We report the density of states near the Fermi level, mean nearest-neighbour distance, Fermi velocity and maximum atomic spin moment of 11 crystals of three elements. Every value results from a calculation with PW91 in SIESTA.

```
crystal                DOS within 0.2 eV of the Fermi level (states/eV per atom)  mean nearest-neighbour distance (Å)  mean Fermi velocity (×10⁵ m/s)  max. spin moment of an atom (μB)
Nb2AlCo (F-43m)                                                            1.198                               2.7264                           2.095                              0.86
Mn2PI (P-6m2)                                                              0.588                               2.6495                           2.939                              3.94
CrTlS2 (R3m)                                                               0.341                               2.5952                           2.470                              2.87
MnNiSb (half-Heusler)                                                      0.270                               2.5680                           7.545                              3.76
Al2CoRh (C2/m)                                                             0.723                               2.5255                           3.645                              0.88
Co2NiIr (Pmmm)                                                             1.497                               2.4949                           2.442                              1.62
Co2NiPt (P3m1)                                                             0.902                               2.4910                           3.513                              1.80
Co2AuSn (P-6m2)                                                            1.185                               2.4894                           2.441                              1.34
CoMoSi (half-Heusler)                                                      1.240                               2.4049                           1.827                              0.45
MgCuO2 (R-3m)                                                              0.776                               2.1301                           1.370                              0.57
TaCrN2 (Imm2)                                                              0.526                               2.1235                           2.160                              0.99
```

With 3.94 μB, Mn2PI reaches the largest maximum atomic spin moment of the set. CoMoSi marks the other end with 0.45 μB. The maximum atomic spin moment and the Fermi velocity follow a common trend: where the maximum atomic spin moment is larger, the Fermi velocity is usually higher too. One exception is CrTlS2: its maximum atomic spin moment is larger than that of Al2CoRh (2.87 μB against 0.88 μB), yet its Fermi velocity is lower (2.470 ×10⁵ m/s against 3.645 ×10⁵ m/s). We split the table into the 6 crystals that contain cobalt and the others. Their mean maximum atomic spin moment is 1.16 μB and 2.43 μB, respectively.